## Table of surface energy, minimum direct gap and mean nearest-neighbour distance for films with (001) faces

Calculations with PBEsol in Quantum ESPRESSO give the surface energy, minimum direct gap and mean nearest-neighbour distance of the 10 films with (001) faces shown in the table.

| crystal | crystal structure | film | surface energy (J/m²) | minimum direct gap (eV) | mean nearest-neighbour distance (Å) |
|---|---|---|---|---|---|
| LiCl(001) | rock salt | 12.8 Å | 0.18 | 5.96 | 2.4842 |
| BaLa2HfO6(001) | P2_1/c | 4.4 Å | 1.26 | 2.10 | 2.1604 |
| ZnO(001) | rock salt | 19.2 Å | 0.75 | 2.28 | 2.1272 |
| RbLiF2(001) | C2/c | 11.6 Å | 0.40 | 5.22 | 2.0408 |
| SrMgO2(001) | Pnma | 5.4 Å | 1.15 | 3.04 | 2.0196 |
| BaWO4(001) | I4_1/a | 12.5 Å | 0.39 | 4.59 | 1.9365 |
| GeO2(001) | P4_12_12 | 12.6 Å | 1.54 | 2.13 | 1.7317 |
| NaScSi2O6(001) | C2/c | 5.1 Å | 1.35 | 2.79 | 1.7083 |
| MgC2(001) | I4/mmm | 11.2 Å | 1.08 | 2.34 | 1.5718 |
| AlPO4(001) | P2_1 | 13.4 Å | 0.86 | 4.69 | 1.5712 |

- In general, the larger the minimum direct gap, the lower the surface energy, although the trend is not strict.
- An exception: SrMgO2(001) has a larger minimum direct gap than ZnO(001) (3.04 eV and 2.28 eV), but the surface energy of SrMgO2(001), 1.15 J/m², is higher than that of ZnO(001), 0.75 J/m².
- Reading down the minimum direct gap column, the largest value is that of LiCl(001), 5.96 eV, and the smallest value is that of BaLa2HfO6(001), 2.10 eV.